**Films with (001) faces compared by mean nearest-neighbour distance, surface energy, maximum atomic spin moment and work function**

This table contains calculated values of mean nearest-neighbour distance, surface energy, maximum atomic spin moment and work function for 7 films with (001) faces. All calculations were done in Quantum ESPRESSO using PBE.

| crystal | crystal structure | film | mean nearest-neighbour distance (Å) | surface energy (J/m²) | max. spin moment of an atom (μB) | work function (eV) |
|---|---|---|---|---|---|---|
| Co5Ru(001) | P2/m | 18.6 Å | 2.48 | 2.2 | 1.936 | 5.011 |
| Fe(001) | bcc | 4.3 Å | 2.45 | 2.5 | 2.959 | 3.824 |
| Co3Se4(001) | C2/m | 5.4 Å | 2.22 | 0.7 | 0.736 | 5.020 |
| MnS2(001) | Pa-3 | 5.5 Å | 2.24 | 0.5 | 2.753 | 4.622 |
| Ni3Pd2(001) | Immm | 20.3 Å | 2.50 | 1.6 | 0.852 | 4.631 |
| KMnS2(001) | C2/c | 7.3 Å | 2.45 | 0.5 | 2.712 | 4.513 |
| Fe2Co(001) | Fmmm | 6.0 Å | 2.43 | 2.5 | 2.763 | 4.780 |

The maximum atomic spin moment ranges from 0.736 μB for Co3Se4(001) to 2.959 μB for Fe(001). Crystals with a larger work function mostly have a smaller maximum atomic spin moment. Fe2Co(001) has a larger work function than KMnS2(001) (4.780 eV against 4.513 eV), but its maximum atomic spin moment is larger (2.763 μB against 2.712 μB). Co5Ru(001) and Co3Se4(001) have nearly the same work function (5.011 eV and 5.020 eV) but clearly different maximum atomic spin moments (1.936 μB and 0.736 μB).